The table below lists transverse speed of sound, minimum direct gap, volume per atom and elastic constant C13 for 8 crystals of space group R-3c. All values were calculated with PBE in the unnamed plane-wave code.

| crystal | transverse speed of sound (km/s) | minimum direct gap (eV) | volume per atom (Å³) | C13 (GPa) |
|---|---|---|---|---|
| In2S3 | 2.2 | 0.46 | 22.93 | 45 |
| Y2O3 | 3.5 | 4.62 | 14.78 | 87 |
| Sr3LiSbO6 | 3.0 | 3.50 | 14.49 | 40 |
| In2O3 | 2.9 | 1.04 | 13.24 | 99 |
| ScGaO3 | 3.9 | 3.13 | 11.92 | 82 |
| Sc2O3 | 4.6 | 4.26 | 11.89 | 108 |
| Ga2O3 | 3.7 | 2.63 | 10.06 | 114 |
| Al2O3 | 6.1 | 5.85 | 8.76 | 107 |

Ga2O3 has the highest elastic constant C13 in the table, at 114 GPa. Sr3LiSbO6 has the lowest, at 40 GPa. Elastic constant C13 and volume per atom mostly move in opposite directions. Where the elastic constant C13 is higher, the volume per atom is usually smaller. Against this, In2S3 has a higher elastic constant C13 than Sr3LiSbO6 (45 GPa against 40 GPa). Its volume per atom, 22.93 Å³, is larger than that of Sr3LiSbO6, 14.49 Å³. Only one element changes along Al2O3 107 GPa, Ga2O3 114 GPa, In2O3 99 GPa, going down a group. The elastic constant C13 doesn't rise or fall all the way.